**Ionisation energy, electron affinity and minimum direct gap of films with (110) faces from calculation**

For 15 films with (110) faces I calculated the ionisation energy, electron affinity and minimum direct gap with HSEsol, running the calculations in VASP 6.6.1. The results are in the table that follows. The geometries were fixed in advance by a relaxation with PBEsol, and these calculations used them as they were.

| crystal | crystal structure | film | ionisation energy (eV) | electron affinity (eV) | minimum direct gap (eV) |
|---|---|---|---|---|---|
| ScAlN2(110) | P4/mmm | 10.7 Å | 4.34 | 1.9 | 2.43 |
| Ga2BiSb(110) | – | 9 Å, Sb at the surface | 4.77 | 4.1 | 0.69 |
| Cd2Ge2BiAs3(110) | – | 8 Å, Bi at the surface | 4.83 | 4.0 | 1.18 |
| Ga2BiAs(110) | – | 9 Å, As at the surface | 4.85 | 4.4 | 0.46 |
| PbS(110) | rock salt | 8.3 Å | 5.10 | 3.2 | 1.94 |
| PbSe(110) | rock salt | 4.3 Å | 5.26 | 3.1 | 2.35 |
| HgTe(110) | zinc blende | 11.5 Å | 5.30 | 4.3 | 0.95 |
| GaAs(110) | zinc blende | 8.0 Å | 5.42 | 3.8 | 1.99 |
| MgSiAs2(110) | I-42d | 6.3 Å | 5.56 | 4.6 | 0.92 |
| AlSb(110) | zinc blende | 4.4 Å | 5.65 | 3.6 | 2.22 |
| GaCuSe2(110) | I-42d | 4.0 Å | 6.28 | 3.5 | 2.81 |
| NaCl(110) | rock salt | 9.9 Å | 7.21 | 1.6 | 5.58 |
| SiS2(110) | I-42d | 9.7 Å | 7.48 | 4.0 | 3.44 |
| CaCl2(110) | fluorite | 4.7 Å | 7.56 | 1.6 | 5.96 |
| SiO2(110) | I-42d | 5.3 Å | 8.81 | 2.9 | 5.94 |

Crystals with a larger electron affinity mostly have a smaller minimum direct gap. The tendency does not hold for SiS2(110) and PbS(110). The electron affinity of SiS2(110) is 4.0 eV and that of PbS(110) is 3.2 eV, but the minimum direct gap of SiS2(110), 3.44 eV, is larger than the 1.94 eV of PbS(110). Averaged over the 4 crystals that contain arsenic, the electron affinity is 4.2 eV, compared with 3.1 eV for the remaining crystals.